### Surface energy and mean nearest-neighbour distance of films with (110) faces

Here is a table of 12 films with (110) faces with their surface energy and mean nearest-neighbour distance, all calculated with PET-OMAD-S+D3(BJ) in UPET.

```json
[
  {"crystal": "ScInN2(110)", "crystal structure": "P4/mmm", "film": "6.8 Å", "surface energy (J/m²)": 1.61, "mean nearest-neighbour distance (Å)": 2.219},
  {"crystal": "ZnBeTe2(110)", "crystal structure": "I-42d", "film": "8.3 Å", "surface energy (J/m²)": 0.68, "mean nearest-neighbour distance (Å)": 2.430},
  {"crystal": "CuInS2(110)", "crystal structure": "I-42d", "film": "9.7 Å", "surface energy (J/m²)": 0.76, "mean nearest-neighbour distance (Å)": 2.280},
  {"crystal": "AgCl(110)", "crystal structure": "rock salt", "film": "3.9 Å", "surface energy (J/m²)": 0.57, "mean nearest-neighbour distance (Å)": 2.542},
  {"crystal": "NbP(110)", "crystal structure": "I4_1md", "film": "4.7 Å", "surface energy (J/m²)": 3.06, "mean nearest-neighbour distance (Å)": 2.487},
  {"crystal": "InAs(110)", "crystal structure": "zinc blende", "film": "12.9 Å", "surface energy (J/m²)": 0.78, "mean nearest-neighbour distance (Å)": 2.603},
  {"crystal": "AlSb(110)", "crystal structure": "zinc blende", "film": "6.5 Å", "surface energy (J/m²)": 0.86, "mean nearest-neighbour distance (Å)": 2.642},
  {"crystal": "CuCl(110)", "crystal structure": "zinc blende", "film": "9.4 Å", "surface energy (J/m²)": 0.25, "mean nearest-neighbour distance (Å)": 2.232},
  {"crystal": "GaAs(110)", "crystal structure": "Pa-3", "film": "9.7 Å", "surface energy (J/m²)": 1.05, "mean nearest-neighbour distance (Å)": 2.414},
  {"crystal": "TiSiO4(110)", "crystal structure": "Imm2", "film": "4.9 Å", "surface energy (J/m²)": 1.34, "mean nearest-neighbour distance (Å)": 1.658},
  {"crystal": "NbAs(110)", "crystal structure": "I4_1md", "film": "4.9 Å", "surface energy (J/m²)": 2.49, "mean nearest-neighbour distance (Å)": 2.597},
  {"crystal": "BP(110)", "crystal structure": "zinc blende", "film": "11.2 Å", "surface energy (J/m²)": 2.71, "mean nearest-neighbour distance (Å)": 1.919}
]
```

Comparing the mean nearest-neighbour distance with the surface energy across the table, no obvious trend shows up. Compare ScInN2(110) with CuCl(110): the mean nearest-neighbour distance is 2.219 Å versus 2.232 Å, nearly equal, but the surface energy is 1.61 J/m² versus 0.25 J/m².